### Density of states near the Fermi level, degree of spin polarisation near the Fermi level and maximum atomic spin moment of crystals that contain arsenic

Below are 9 crystals that contain arsenic with their density of states near the Fermi level, degree of spin polarisation near the Fermi level and maximum atomic spin moment. Each value was calculated in Quantum ESPRESSO 7.5 with PBE. Before these calculations, all structures had been relaxed with PBEsol.

| crystal | structure | DOS within 0.2 eV of the Fermi level (states/eV per atom) | degree of spin polarisation (%) | max. spin moment of an atom (μB) |
|---|---|---|---|---|
| VNiAs2 | Pmn2_1 | 0.612 | 35.70 | 0.710 |
| CoAuAs | P-62m | 0.997 | 60.28 | 1.046 |
| Cr2AlAs | P2_1 | 0.864 | 15.57 | 1.230 |
| CrCoAs2 | Pmc2_1 | 0.653 | 9.93 | 1.594 |
| MnWAsP | P3m1 | 0.563 | 1.56 | 1.882 |
| CrRuAs2 | Pmc2_1 | 0.677 | 2.78 | 2.046 |
| CrAs | NiAs type | 0.584 | 23.68 | 2.232 |
| Mn2Cu2SbAs | P4mm | 0.598 | 38.45 | 3.453 |
| Mn3Cu3Sb2As | P3m1 | 0.494 | 24.77 | 3.816 |

In most cases, the density of states near the Fermi level is lower where the maximum atomic spin moment is larger. This is a tendency, not a rule. Compare Cr2AlAs and VNiAs2. Cr2AlAs has the larger maximum atomic spin moment, 1.230 μB against 0.710 μB. But its density of states near the Fermi level is higher, 0.864 states/eV per atom against 0.612 states/eV per atom. Mn2Cu2SbAs and MnWAsP also break the trend. Maximum atomic spin moment: 3.453 μB for Mn2Cu2SbAs, 1.882 μB for MnWAsP. Density of states near the Fermi level: 0.598 states/eV per atom for Mn2Cu2SbAs, 0.563 states/eV per atom for MnWAsP. So Mn2Cu2SbAs has the larger maximum atomic spin moment but the higher density of states near the Fermi level. Among these crystals, the density of states near the Fermi level of CoAuAs is highest, at 0.997 states/eV per atom. The density of states near the Fermi level of Mn3Cu3Sb2As is lowest, at 0.494 states/eV per atom.